## Density, linear thermal expansion coefficient at 300 K and transverse speed of sound across crystals that contain scandium

Here we have 14 crystals that contain scandium, and the table gives their density, linear thermal expansion coefficient at 300 K and transverse speed of sound as we calculate them with PBEsol in Quantum ESPRESSO 7.5.

```
crystal     structure  density (g/cm³)  linear thermal expansion at 300 K (×10⁻⁶/K)  transverse speed of sound (km/s)
ScVO4            Cmcm             3.43                                          5.0                              3.71
CaScGeH         P-6m2             3.51                                         12.0                              2.74
Na3ScIn2S6       C2/m             3.63                                         17.7                              2.91
ScB2           P6/mmm             3.75                                          5.7                              7.36
Sc2SbP         P4/mmm             4.72                                         12.8                              3.19
ScInN2            R3m             5.26                                          3.6                              2.95
YScSb2         P4/mmm             5.88                                         11.0                              2.54
ScAlIn2        P4/mmm             6.20                                         17.1                              2.51
ScInN2         P4/mmm             6.56                                          9.7                              4.30
Sc2CuRu        P4/mmm             6.57                                         10.3                              2.94
ScIn2N3         P-3m1             7.28                                          9.7                              3.89
ScHfB4           Pmmm             7.55                                          5.1                              5.57
Sc3Ag2Ir        P-3m1             8.30                                         12.0                              2.14
MgScAu2       Heusler            10.70                                         14.5                              1.90
```

The table shows a clear tendency. Crystals whose transverse speed of sound is higher mostly have a linear thermal expansion coefficient at 300 K that is smaller. Take Na3ScIn2S6 and Sc3Ag2Ir. The transverse speed of sound of Na3ScIn2S6 is higher, 2.91 km/s against 2.14 km/s, but its linear thermal expansion coefficient at 300 K, 17.7 ×10⁻⁶/K, is larger than that of Sc3Ag2Ir, 12.0 ×10⁻⁶/K.